This table contains 12 films with (110) faces together with their ionisation energy and band gap. None of the values were taken from elsewhere, since I calculated all of them with RPBE in SIESTA. Before these calculations, I had relaxed the crystal structures with PBEsol.

```
crystal         crystal structure                   film  ionisation energy (eV)  band gap (eV)
ReMoTe2S2(110)               Imm2                 10.0 Å                    4.45          0.199
YSc2N3(110)                I4/mmm                  4.6 Å                    2.46          0.375
ScN(110)                rock salt                  6.3 Å                    2.91          0.941
CuBr(110)             zinc blende                 15.8 Å                    5.06          1.319
Si3Ge2(110)                  C2/m        7.7 Å, H-capped                    4.76          1.605
BN(110)               zinc blende                  8.9 Å                    6.53          2.346
AlN(110)              zinc blende                  9.3 Å                    5.52          2.766
ZrHfO4(110)                I4_1/a                  5.4 Å                    4.96          2.901
TiO2(110)                    C2/m                  3.6 Å                    7.23          3.194
SiO2(110)                       –  9 Å, O at the surface                    7.59          3.427
ScPO4(110)               I4_1/amd                  4.7 Å                    7.62          4.128
BaZnF4(110)                Cmc2_1                  4.0 Å                    6.62          5.682
```

At the top of the range for ionisation energy is ScPO4(110) with 7.62 eV, and at the bottom is YSc2N3(110) with 2.46 eV. Crystals with a larger band gap mostly have a higher ionisation energy as well, though this is a tendency and not a strict rule. For ZrHfO4(110) and BN(110), the relation is reversed. The band gap of ZrHfO4(110) is larger (2.901 eV against 2.346 eV), but its ionisation energy is lower (4.96 eV against 6.53 eV). A further exception in my data is BaZnF4(110) compared with SiO2(110). Although the band gap of BaZnF4(110) is larger (5.682 eV, against 3.427 eV for SiO2(110)), its ionisation energy is lower, at 6.62 eV compared with 7.59 eV. If I only take the 4 crystals that contain oxygen, the mean ionisation energy is 6.85 eV. The other crystals give a mean of 4.79 eV.